Calculations with PET-MAD-S 1.6 in UPET 0.3.1 yield the minimum optical phonon frequency, maximum zone-centre phonon frequency without LO shift and volume per atom for 20 crystals that contain sulfur. These values make up the table.

| crystal | min. optical phonon at Γ (cm⁻¹) | max. phonon at Γ, no LO shift (cm⁻¹) | volume per atom (Å³) |
|---|---|---|---|
| Na2LiAs3S6 (P2/m) | -362 | 444.5 | 18.191 |
| Bi2SO2 (I4/mmm) | 26 | 452.6 | 17.688 |
| ScSbTe2S (Cm) | -59 | 281.3 | 30.171 |
| TiZnTl2S4 (C2/m) | -41 | 317.6 | 22.061 |
| Na5LiS6 (Amm2) | 41 | 487.8 | 21.425 |
| Ta2CS (P6_3/mmc) | 66 | 666.3 | 13.659 |
| CdHgS2 (R3m) | 26 | 289.1 | 25.751 |
| ScPb2BiS6 (Fm-3m) | -167 | 358.1 | 25.641 |
| Zr2Hf2SeS7 (Cm) | 56 | 321.6 | 23.869 |
| CuS (P4_2/mmc) | 134 | 370.7 | 17.662 |
| Zn3Hg3Se2S4 (P3m1) | 21 | 319.3 | 23.819 |
| TaCu3S4 (I-42m) | 61 | 393.9 | 18.639 |
| ZrSnSe2S2 (Cm) | 42 | 320.7 | 25.496 |
| Ge2Bi2S5 (Cm) | -131 | 280.3 | 25.998 |
| Li2AlInS4 (I-4) | 114 | 429.3 | 21.321 |
| MgHg4S5 (I-4) | 24 | 335.1 | 25.436 |
| Hg3Pb2S5 (I-4m2) | -48 | 249.8 | 29.541 |
| Zn2BeSeS2 (P3m1) | 61 | 604.5 | 18.855 |
| ZrSeSN2 (I-4m2) | -81 | 655.5 | 15.883 |
| GaInS2 (I222) | -54 | 360.0 | 23.367 |

As a rule, a higher maximum zone-centre phonon frequency without LO shift goes with a smaller volume per atom, though the rule need not hold for every pair. The tendency does not hold for Na5LiS6 and CuS. Although the maximum zone-centre phonon frequency without LO shift is higher for Na5LiS6, at 487.8 cm⁻¹ compared with 370.7 cm⁻¹, its volume per atom of 21.425 Å³ is larger than the 17.662 Å³ of CuS. A mean volume per atom of 26.137 Å³ holds for the 4 crystals that contain mercury. The rest have a mean of 21.245 Å³. The volume per atom is largest for ScSbTe2S (30.171 Å³). It is smallest for Ta2CS (13.659 Å³).

Negative entries in the phonon table are to be read as imaginary frequencies. An imaginary frequency indicates that the structure is unstable in the given form.